Crystals of space group Pm-3m that contain bromine: volume per atom and density from calculation

Listed here are 9 crystals of space group Pm-3m that contain bromine together with their volume per atom and density, which were obtained from PBE calculations in the unnamed plane-wave code. The mean atomic mass is not a calculated result but follows directly from the chemical formula.

```
crystal   volume per atom (Å³)  density (g/cm³)  mean atomic mass (u)
B6Br                       9.4              3.6                    21
TaH3Br                    11.0              8.0                    53
B5Br3                     13.4              4.5                    37
HfSi3Br4                  24.7              4.9                    73
Br                        31.4              4.2                    80
K3SBr                     43.0              1.8                    46
K4I3Br                    44.4              2.9                    77
Rb4Br3                    55.2              2.5                    83
Cs4Br                     86.3              2.4                   122
```

- Of all entries, K3SBr has the lowest density at 1.8 g/cm³, whereas TaH3Br reaches 8.0 g/cm³, the highest density listed.
- Crystals with a higher density tend to have a smaller volume per atom.
- This does not hold for HfSi3Br4 compared with B6Br. With a higher density, 4.9 g/cm³ versus 3.6 g/cm³, HfSi3Br4 nonetheless has a larger volume per atom, 24.7 Å³ versus 9.4 Å³.
- For HfSi3Br4 the volume per atom is larger than for B6Br, yet the density is higher. This follows from the mean atomic masses, 73 u for HfSi3Br4 and 21 u for B6Br: the heavier atoms of HfSi3Br4 outweigh the extra room they take up.